Results for crystals that contain gold: maximum zone-centre phonon frequency without LO shift and mean nearest-neighbour distance

The table lists the maximum zone-centre phonon frequency without LO shift and mean nearest-neighbour distance of 9 crystals that contain gold, as calculated with PBEsol in VASP 6.6.1. The mean atomic mass is derived from the chemical formula rather than from the calculations.

```
crystal      structure  max. phonon at Γ, no LO shift (cm⁻¹)  mean nearest-neighbour distance (Å)  mean atomic mass (u)
YAu2Sn         Heusler                                 145.9                                 3.00                150.39
AgAu6             C2/m                                 149.3                                 2.86                184.24
AuPd2             Immm                                 182.0                                 2.78                136.60
InAuSe2           P3m1                                 198.2                                 2.58                117.43
In3AuAs2Se2      P-4m2                                 216.1                                 2.61                106.15
AlAuTe2          I-42d                                 307.8                                 2.66                119.79
Al3AuAs2Se2      P-4m2                                 383.7                                 2.46                 73.21
NaAu2N          P4/mmm                                 507.3                                 2.16                107.73
Cu3AuO2           R-3m                                 656.9                                 1.87                 69.93
```

Crystals with a higher maximum zone-centre phonon frequency without LO shift mostly have a smaller mean nearest-neighbour distance. One exception is given by AlAuTe2 and InAuSe2, with values of maximum zone-centre phonon frequency without LO shift of 307.8 cm⁻¹ and 198.2 cm⁻¹ and values of mean nearest-neighbour distance of 2.66 Å and 2.58 Å. Here the crystal with the higher maximum zone-centre phonon frequency without LO shift, AlAuTe2, has the larger mean nearest-neighbour distance. The highest maximum zone-centre phonon frequency without LO shift in the table is found for Cu3AuO2 (656.9 cm⁻¹), the lowest for YAu2Sn (145.9 cm⁻¹).